**Calculated density of states near the Fermi level and volume per atom, crystals that contain titanium**

For 10 crystals that contain titanium I ran PBEsol calculations in VASP. The table gives the resulting density of states near the Fermi level and volume per atom.

```
crystal,structure,DOS within 0.2 eV of the Fermi level (states/eV per atom),volume per atom (Å³)
HfTiTaNbN4,P2/m,0.380,10.44
TiMo3N4,P2/m,0.418,9.69
TiNb2N3,Immm,0.436,10.11
TiWCN,P3m1,0.451,10.05
Ti2PbC,P6_3/mmc,0.529,15.22
Ti3NbGe4,Pmmm,0.585,15.78
Ti3Fe5,Im-3m,0.665,11.91
TiAl5,C2/m,0.687,16.06
TiAlCoCu,Pmmm,0.780,12.66
Ti7V,P-6m2,1.351,16.24
```

A higher density of states near the Fermi level tends to go with a larger volume per atom, though not in every case. One exception: TiWCN has a higher density of states near the Fermi level than HfTiTaNbN4, 0.451 states/eV per atom against 0.380 states/eV per atom, but its volume per atom is smaller, 10.05 Å³ against 10.44 Å³. Averaged over the 4 crystals that contain nitrogen, the volume per atom is 10.07 Å³. For the others it is 14.64 Å³. Of all entries, Ti7V has the largest volume per atom (16.24 Å³) and TiMo3N4 the smallest (9.69 Å³).